Calculated substitution energy and distance to the site's neighbours of chromium-doped crystals

This table holds calculated values for 8 chromium-doped crystals. It gives their substitution energy and distance to the site's neighbours. MACE-MPA-0 in MACE was used.

```
crystal	crystal structure	defect	substitution energy (eV)	mean distance to neighbours (Å)
MnGaCo2	Heusler	Cr-doped, cell of 32 atoms	0.6	2.4706
TaNbC2	C2/m	Cr-doped, cell of 32 atoms	1.3	2.1994
ZnSnP2	I-42d	Cr-doped, cell of 32 atoms	0.9	2.3178
WSi2	I4/mmm	Cr-doped, −1.2% biaxial strain in the (001) plane, cell of 27 atoms	0.3	2.5693
W	bcc	Cr-doped, cell of 32 atoms	0.3	2.7195
VB2	P6/mmm	Cr-doped, cell of 24 atoms	1.1	2.2868
TaSiC2	P6_3mc	Cr-doped, cell of 32 atoms	0.7	1.9393
Ir	fcc	Cr-doped, cell of 27 atoms	-0.8	2.6798
```

Crystals with a higher substitution energy mostly have a smaller distance to the site's neighbours. One exception is Cr-doped VB2. It has a higher substitution energy than Cr-doped TaSiC2 (1.1 eV against 0.7 eV), but a larger distance to the site's neighbours (2.2868 Å against 1.9393 Å).

All defects are neutral. Atoms are exchanged with the pure elements.